All values of lattice parameter a, Young's modulus and band gap in the table refer to 7 crystals of space group P6_3mc and were computed with SIESTA at the PBE level.

| crystal | a (Å) | Young's modulus (GPa) | band gap (eV) |
|---|---|---|---|
| SiPb3 | 4.662 | 25 | 0.00 |
| Mg3Te2Se | 4.503 | 33 | 2.00 |
| NaCdP | 4.376 | 34 | 0.21 |
| NaHgP | 4.373 | 35 | 0.00 |
| Zn3Te2Se | 4.270 | 59 | 0.81 |
| NaSnP | 3.950 | 43 | 0.53 |
| LiRuN | 3.203 | 88 | 0.25 |

Across the table, the Young's modulus generally runs opposite to the lattice parameter a: where the lattice parameter a is larger, the Young's modulus is usually lower. This trend does not hold for every pair, however. Of Zn3Te2Se and NaSnP, Zn3Te2Se has the larger lattice parameter a (4.270 Å against 3.950 Å), yet its Young's modulus (59 GPa) is higher than that of NaSnP (43 GPa). The Young's modulus ranges from 25 GPa for SiPb3 to 88 GPa for LiRuN.